We calculated the formation energy, net spin moment per atom, volume per atom and density of 9 crystals that contain lead with PBEsol, running the unnamed code, and the values are set out in the table below.

```
crystal                 formation energy (eV/atom)  net moment per atom (μB)  volume per atom (Å³)  density (g/cm³)
Mn3Co2NiPb6 (Cmmm)                          0.2834                       0.5                 18.75           11.693
La2MnCoPb2 (P-4m2)                         -0.1660                       0.8                 24.88            8.966
Gd2MnCoPb2 (P-4m2)                         -0.1711                       3.1                 22.63           10.305
MnPb3Te2Se2 (Pm)                           -0.2998                       0.6                 30.06            7.524
EuPb3 (P4/mmm)                             -0.4643                       0.0                 28.57           11.240
ZnCoPb2O4 (P4/mmm)                         -0.8736                       0.2                 14.72            8.501
Sr2FePbO6 (I4/m)                           -1.8827                       0.3                 12.84            6.908
Sr2MnPbO6 (P-3m1)                          -1.9198                       0.3                 14.72            6.018
Ta2AlRuPb4O12 (I4/mmm)                     -1.9642                       0.0                 12.43           10.093
```

As a tendency, the net spin moment per atom increased along with the formation energy across the table. This did not hold for EuPb3 and Sr2MnPbO6. The formation energy of EuPb3 was higher (-0.4643 eV/atom against -1.9198 eV/atom), while its net spin moment per atom was smaller (0.0 μB against 0.3 μB). The tendency was likewise broken by Mn3Co2NiPb6 when set beside Gd2MnCoPb2. Its formation energy was higher, 0.2834 eV/atom as opposed to -0.1711 eV/atom for Gd2MnCoPb2, while its net spin moment per atom was smaller, 0.5 μB as opposed to 3.1 μB. Crystals that contain oxygen, of which there were 4, had a mean formation energy of -1.6601 eV/atom, compared with -0.1636 eV/atom for all others.